**Computed surface energy and mean nearest-neighbour distance of films that contain palladium**

The table lists surface energy and mean nearest-neighbour distance for 7 films that contain palladium. We compute every value with MACE-MPA-0, running MACE.

```
crystal        crystal structure    film  surface energy (J/m²)  mean nearest-neighbour distance (Å)
KLaPdO3(100)                C2/m   6.5 Å                    0.5                               2.2817
PdSb2(001)                  C2/c   9.0 Å                    0.6                               2.6496
AlPd(110)                  P2_13  10.3 Å                    1.6                               2.5505
Co3Pd(100)                  Imm2   7.7 Å                    2.0                               2.4163
SrPd2Ge2(100)             I4/mmm   8.7 Å                    0.8                               2.6464
PdPtGe2(100)              Pmn2_1   7.3 Å                    1.1                               2.5004
NiPdSi2(100)                P2_1  13.6 Å                    1.1                               2.3810
```

If we plot mean nearest-neighbour distance against surface energy for these crystals, we get no clear pattern. Of all these crystals, KLaPdO3(100) shows the lowest surface energy at 0.5 J/m², while Co3Pd(100) reaches 2.0 J/m², the highest surface energy here.